We calculated the band gap and energy above the bulk of 8 sheets that contain germanium. The method was PBE+D3(BJ). The program was GPAW. The results are collected in the table below.

| crystal | form | band gap (eV) | energy above the bulk (J/m²) |
|---|---|---|---|
| Ge2P2Te | single layer | 0.00 | 0.655 |
| ZrGeTe4 | 2 layers | 0.45 | 0.566 |
| Si3Ge3As2P4 | 2 layers | 1.04 | 0.448 |
| GeSe2 | 3 layers | 0.00 | 0.398 |
| Zn2GeP2Cl2 | single layer | 1.14 | 0.391 |
| GeSn2Se4S2 | 2 layers | 0.29 | 0.370 |
| CdGeI4 | single layer | 1.99 | 0.216 |
| ZnGeBr6 | 5 layers | 1.28 | 0.215 |

A pattern appears when we sort by band gap. As the band gap becomes larger, the energy above the bulk mostly becomes lower. Some crystals may break the pattern. Be careful with this trend. For ZrGeTe4, the band gap is 0.45 eV and the energy above the bulk is 0.566 J/m². For GeSe2, the band gap is 0.00 eV and the energy above the bulk is 0.398 J/m². Here the larger band gap comes with an energy above the bulk that is higher.